# Crystals of space group Pm: calculated band gap and effective hole mass

For each of the 7 crystals of space group Pm below, the band gap and effective hole mass were calculated with r2SCAN+rVV10, using VASP 6.6.1. The crystal structures were relaxed beforehand with PBE+D3(BJ).

| crystal | band gap (eV) | hole mass (mₑ) |
|---|---|---|
| Sn4SeS7 | 1.10 | 0.728 |
| W3MoTe4Se4 | 0.84 | 1.073 |
| W3MoTeSe4S3 | 0.78 | 0.829 |
| TaGaAs2Br2 | 0.49 | 0.597 |
| PtSnSe2S2 | 0.40 | 0.331 |
| BiSb3Te2Se4 | 0.38 | 0.119 |
| BiSb2AsTe3Se3 | 0.37 | 0.159 |

In terms of band gap, Sn4SeS7 comes top with 1.10 eV and BiSb2AsTe3Se3 bottom with 0.37 eV. Crystals with a larger effective hole mass generally have a larger band gap as well, though not without exception. Compare W3MoTe4Se4 and Sn4SeS7: the effective hole mass is larger for W3MoTe4Se4 (1.073 mₑ as opposed to 0.728 mₑ), yet the band gap of W3MoTe4Se4 is smaller, at 0.84 eV against 1.10 eV. Among the 3 crystals that contain sulfur, the band gap averages 0.76 eV. Among the remaining crystals it averages 0.52 eV.